For 8 crystals that contain arsenic, the band gaps were calculated with WC+SOC using GPAW, and the results are given in the table. Prior to these calculations, the structures were relaxed with PBEsol. Unlike the other quantities, the mean atomic mass was not calculated but derived from the formula.

| crystal | structure | band gap (eV) | mean atomic mass (u) |
|---|---|---|---|
| Ga3As2N | P3m1 | 0.000 | 62.2 |
| Ga6As5N | P3m1 | 0.000 | 67.2 |
| Ga3SbAs2 | P3m1 | 0.000 | 80.1 |
| Ga2AsP | P3m1 | 0.748 | 61.3 |
| Ga3As2P | P3m1 | 0.671 | 65.0 |
| AlGaAsP | R3m | 1.089 | 50.7 |
| AlInAsP | Pmm2 | 0.962 | 61.9 |
| Nb2AsP | Imm2 | 0.000 | 72.9 |

Across the table, a higher mean atomic mass mostly coincides with a smaller band gap. The tendency does not hold for Ga3As2P and Ga3As2N. With a mean atomic mass of 65.0 u, Ga3As2P exceeds Ga3As2N (62.2 u), but its band gap, 0.671 eV, is larger than that of Ga3As2N, 0.000 eV. The 5 crystals that contain phosphorus have a mean band gap of 0.694 eV, compared with 0.000 eV for the remaining crystals.